**Calculated bulk modulus, mean nearest-neighbour distance and shear modulus of elemental crystals**

Calculations with vdW-DF-cx, performed in VASP, provide the bulk modulus, mean nearest-neighbour distance and shear modulus of 12 elemental crystals, which are shown in the table.

| crystal | bulk modulus (GPa) | mean nearest-neighbour distance (Å) | shear modulus (GPa) |
|---|---|---|---|
| Ir (fcc) | 382.1 | 2.719 | 238.09 |
| Rh (fcc) | 293.0 | 2.676 | 171.10 |
| Pt (fcc) | 283.1 | 2.779 | 63.67 |
| Co (fcc) | 231.6 | 2.452 | 112.02 |
| Ni (fcc) | 220.7 | 2.454 | 102.02 |
| Ta (bcc) | 209.8 | 2.847 | 71.76 |
| Pd (fcc) | 201.3 | 2.745 | 51.78 |
| Cu (fcc) | 156.4 | 2.533 | 56.19 |
| Al (fcc) | 80.2 | 2.849 | 33.72 |
| Ge (diamond) | 63.7 | 2.484 | 42.83 |
| Sn (diamond) | 41.1 | 2.840 | 20.88 |
| Se (P3_121) | 31.5 | 2.462 | 20.48 |

The values of mean nearest-neighbour distance span the interval between Co, at 2.452 Å, and Al, at 2.849 Å. The shear modulus does not follow the mean nearest-neighbour distance in any evident way here.